Using the unnamed code with PBEsol, we obtained the volume per atom and lattice parameter b of 12 crystals of space group Pbam that contain oxygen, listed below.

| crystal | volume per atom (Å³) | b (Å) |
|---|---|---|
| Zn2SiO4 | 9.11 | 9.36 |
| Ca2Co2O5 | 10.78 | 10.07 |
| Mg2SnO4 | 11.16 | 9.82 |
| Ca2Mn2O5 | 11.33 | 10.15 |
| Ca2Cr2O5 | 11.39 | 10.16 |
| Ca2Ir2O5 | 11.47 | 10.30 |
| Zn2SnO4 | 11.55 | 9.57 |
| Ca2PtO4 | 12.37 | 9.43 |
| Cd2SnO4 | 12.64 | 9.93 |
| Ca2SnO4 | 12.91 | 9.67 |
| Pb3O4 | 16.61 | 9.93 |
| Nb2O5 | 17.33 | 12.10 |

The volume per atom does not follow the lattice parameter b in any obvious way here. The volume per atom is largest for Nb2O5 (17.33 Å³) and smallest for Zn2SiO4 (9.11 Å³).